# Table of net spin moment per atom and formation energy for crystals of space group Imm2

Using VASP and PBE+U, we obtained the net spin moment per atom and formation energy of 13 crystals of space group Imm2, listed in the table that follows. Unlike the calculated values, the mean atomic mass comes from the formula rather than from the calculations.

| crystal | mean atomic mass (u) | net moment per atom (μB) | formation energy (eV/atom) |
|---|---|---|---|
| EuMg7FeRu4 | 60.17 | 0.317 | 0.017 |
| SrCdNi4O8 | 40.20 | 0.000 | -1.211 |
| Mn2Pb4Bi2O13 | 74.51 | 0.286 | -1.535 |
| CsFeSnO4 | 53.07 | 0.000 | -1.835 |
| RbMnGaO4 | 39.16 | 0.429 | -1.892 |
| BaMnIn4O8 | 55.68 | 0.357 | -1.959 |
| TiMnFe4O8 | 32.44 | 0.214 | -2.057 |
| SrCaFe4O8 | 34.22 | 0.000 | -2.162 |
| MnCr4FeO8 | 31.91 | 0.071 | -2.252 |
| Li2Fe2F7 | 23.51 | 0.091 | -2.786 |
| Na2Mn2F7 | 26.26 | 0.818 | -2.931 |
| Li2VFeF7 | 23.06 | 0.182 | -2.988 |
| BaLu2V2O7 | 58.43 | 0.333 | -3.223 |

The mean net spin moment per atom is 0.125 μB among the 7 entries that contain iron and 0.370 μB among those that do not. Knowing the net spin moment per atom of a crystal in this set says little about its mean atomic mass.